For 14 crystals that contain oxygen, the maximum atomic spin moment and band gap below were calculated with PBE+U in SIESTA. The structures had been relaxed beforehand with a different method, PBE. Unlike the other columns, the mean atomic mass comes from the formula, not from the calculations.

```
crystal                max. spin moment of an atom (μB)  mean atomic mass (u)  band gap (eV)
Li2V3MnO8 (R3m)                                   4.529                    25            0.7
MnSnO3 (R-3)                                      4.599                    44            1.0
MgCoO2 (Pmn2_1)                                   2.679                    29            1.1
LiFeAsO4 (Pnma)                                   3.740                    29            1.2
Li2MnFeAs2O8 (Pmc2_1)                             4.696                    29            1.2
Li2Mn3CdO8 (R-3m)                                 3.101                    30            1.2
CoGeSnO4 (Pm)                                     2.696                    45            1.3
HfTi2VO8 (Cm)                                     1.038                    38            1.6
LiFeC2O6 (R32)                                    4.220                    18            1.6
LiVAsO5 (Pnma)                                    1.036                    27            1.7
MnO2 (Pnma)                                       2.877                    29            1.8
ScFeBi2O6 (R3)                                    4.234                    61            2.2
YFeO3 (R-3c)                                      4.034                    39            2.4
Ti2MnCdO6 (R3)                                    4.618                    36            2.4
```

At 4.696 μB, the maximum atomic spin moment of Li2MnFeAs2O8 is the largest. At 1.036 μB, that of LiVAsO5 is the smallest. In this table, maximum atomic spin moment and band gap show no clear relation.